Lattice parameter b, band gap and density computed for crystals of space group Fmm2

Here are 7 crystals of space group Fmm2. For each I give the lattice parameter b, band gap and density as I calculated them at the PBE+D3(BJ) level with CP2K.

```
crystal	b (Å)	band gap (eV)	density (g/cm³)
Ag2AuSn3	9.686	0.00	9.8
GaIn3Sb2P2	8.705	0.00	5.2
Al2GaInSb2As2	8.553	0.25	4.8
Ga3InSb2P2	8.388	0.00	5.1
Li3PSe2S2	8.126	2.20	2.8
ZnAl2P2I2	8.118	0.75	3.8
MgZn3Se2S2	7.955	1.78	4.2
```

Ag2AuSn3 comes out on top in lattice parameter b at 9.686 Å, while MgZn3Se2S2 sits at the bottom with 7.955 Å. There is a loose tendency for crystals with a larger lattice parameter b to have a higher density too. I'd point out Li3PSe2S2 and MgZn3Se2S2 as a counterexample. Li3PSe2S2 has a lattice parameter b of 8.126 Å and MgZn3Se2S2 one of 7.955 Å, while their densities are 2.8 g/cm³ and 4.2 g/cm³, so the density of Li3PSe2S2 is lower.